# Table of density and mean nearest-neighbour distance for crystals of three elements

Calculations with PET-OMAD-S, performed in UPET 0.3.1, provide the density and mean nearest-neighbour distance of the 15 crystals of three elements tabulated below. Mean atomic masses are also listed. They follow from the formula of each crystal rather than from the calculations.

```
crystal            density (g/cm³)  mean atomic mass (u)  mean nearest-neighbour distance (Å)
Si4SnC5 (I-4m2)                4.3                    29                                1.923
Zr3TiO8 (I-42m)                5.7                    37                                1.976
ZnAl2S4 (spinel)               3.3                    35                                2.342
Ga4AsP3 (Amm2)                 4.5                    56                                2.364
Ga5As2P3 (R3m)                 4.7                    59                                2.376
CaBe2Ge2 (P4/nmm)              4.4                    41                                2.466
In2CdS4 (I-4)                  4.4                    67                                2.483
TiCu6W (Pmm2)                 10.2                    77                                2.521
SrPdGe3 (I4mm)                 6.8                    82                                2.646
PdPtW (Imm2)                  18.2                   162                                2.710
NbVIr6 (Fm-3m)                19.0                   162                                2.714
CuAg5Sn6 (R-3)                 8.4                   110                                2.721
Zr2TiOs3 (P-3m1)              13.6                   134                                2.730
LiYSi (P-62m)                  3.5                    41                                2.765
SrHg2As2 (P-3m1)               8.4                   128                                2.790
```

The mean atomic mass and the mean nearest-neighbour distance show a broad tendency to go together. Crystals with a higher mean atomic mass mostly also have a larger mean nearest-neighbour distance. A counterexample is provided by SrPdGe3 and LiYSi. The former has the higher mean atomic mass, 82 u as opposed to 41 u, but the smaller mean nearest-neighbour distance, 2.646 Å as opposed to 2.765 Å. The crystals SrHg2As2 and Si4SnC5 mark the two ends of the range in mean nearest-neighbour distance, with 2.790 Å and 1.923 Å, respectively.